### Refractive index, minimum direct gap and minimum optical phonon frequency of crystals that contain zinc

The table lists the refractive index, minimum direct gap and minimum optical phonon frequency of 6 crystals that contain zinc. All values were calculated with PBEsol in the unnamed plane-wave code.

```
crystal,structure,long-wavelength refractive index,minimum direct gap (eV),min. optical phonon at Γ (cm⁻¹)
MgZn5S6,Pmm2,2.4,2.2,54.29
ZnCO3,R-3c,1.9,4.6,145.98
ZnBeS2,R3m,2.4,3.2,109.95
ZnAlNO,Pmc2_1,2.1,2.3,103.14
Ca2ZnWO6,I4/m,2.2,3.0,-141.93
ZnCu2SiS4,Pmn2_1,2.8,1.4,63.11
```

Crystals with a larger minimum direct gap mostly have a lower refractive index. The tendency does not hold for ZnBeS2 and ZnAlNO. Although the minimum direct gap of ZnBeS2 is larger (3.2 eV against 2.3 eV), its refractive index is higher (2.4 against 2.1).

For the 3 crystals that contain sulfur, the mean refractive index is 2.5, against 2.1 for the rest. At 2.8, the refractive index of ZnCu2SiS4 is the highest in the set. The refractive index of ZnCO3 is the lowest, at 1.9. The table lists imaginary frequencies as negative numbers. Where one appears, the structure is unstable as given.